**Volume per atom and formation energy across crystals of two elements**

This table brings together 15 crystals of two elements and reports their volume per atom and formation energy, which we compute with MACE-MPA-0 in MACE 0.3.16.

| crystal | structure | volume per atom (Å³) | formation energy (eV/atom) |
|---|---|---|---|
| BaSi | Cmcm | 31.611 | -0.426 |
| InBi | R-3m | 30.423 | 0.043 |
| Si2Sn | P3m1 | 25.135 | 0.141 |
| TiO2 | P6_3/mmc | 24.889 | -3.158 |
| AuSn | CsCl type | 22.588 | -0.058 |
| TaAs | P-62m | 19.991 | 0.130 |
| Zn3In | Pmm2 | 18.812 | 0.094 |
| AgW2 | CdI2 type | 16.486 | 0.548 |
| Al2Ir | I4/mmm | 14.325 | -0.706 |
| Ta2Ni3 | P4/nmm | 13.832 | -0.284 |
| VRh3 | P6_3/mmc | 13.780 | -0.385 |
| Mn2Si5 | P4/mmm | 13.604 | -0.225 |
| Cu2Pt | Immm | 13.331 | -0.133 |
| Ta3N5 | Cmcm | 12.920 | -1.122 |
| SiC7 | P-43m | 6.831 | 0.501 |

Across the table, the volume per atom and the formation energy appear unrelated. TiO2 has the lowest formation energy of the set and AgW2 the highest, with -3.158 eV/atom and 0.548 eV/atom.